Below are 8 point defects in crystals that contain manganese with their maximum shift of a host atom and defect formation energy. We computed them with PBE, using GPAW.

| crystal | crystal structure | defect | max. shift of a host atom (Å) | defect formation energy (eV) |
|---|---|---|---|---|
| MnS | R-3m | S vacancy, cell of 27 atoms | 0.639 | 1.900 |
| MnSe | R-3m | Mn vacancy, cell of 27 atoms | 0.114 | -0.283 |
| Mn2CoCuSb2 | R3m | Mn vacancy (4-fold site), cell of 23 atoms | 0.108 | 0.185 |
| Ti3MnO8 | P6_3mc | Mn-on-Ti antisite, cell of 24 atoms | 0.067 | 4.145 |
| MnGa2Se4 | I-42m | Ga-on-Mn antisite, cell of 28 atoms | 0.058 | 0.177 |
| MnCoF4 | Cmm2 | Mn-on-Co antisite, cell of 24 atoms | 0.051 | -1.708 |
| HfMnBe24 | C2/m | Be vacancy (site 1 of 10), cell of 25 atoms | 0.050 | 2.095 |
| MnCr2S4 | spinel | Mn-on-Cr antisite, cell of 28 atoms | 0.029 | 0.771 |

Sorted by maximum shift of a host atom, the crystals show no clear pattern in defect formation energy. The maximum shift of a host atom is largest for the S vacancy in MnS, with 0.639 Å, and smallest for the Mn-on-Cr antisite in MnCr2S4, with 0.029 Å.

Each defect is neutral. The energies assume atoms are exchanged with the pure elements.